**Calculated density and Poisson's ratio of crystals of space group Pm that contain silicon**

This table summarises the density and Poisson's ratio of 9 crystals of space group Pm that contain silicon. Each value comes from a PET-OMat-S calculation run in UPET 0.3.1.

```
crystal	density (g/cm³)	Poisson's ratio
VPd3Pt2Si3	10.6	0.3759
HfTiW2Si4	9.7	0.2910
HfSi2GeSn2N8	5.6	0.3570
Ir4Si3Ge	12.9	0.3229
TiPt7Si5Ge3	11.5	0.3632
Ni8Si5Ge3	6.8	0.3318
CoNi2PtSi4	7.8	0.3163
PdPt3Si2Ge2	11.6	0.3456
VPd2PtSi4	8.0	0.3315
```

In this table, the density and the Poisson's ratio show no clear relationship.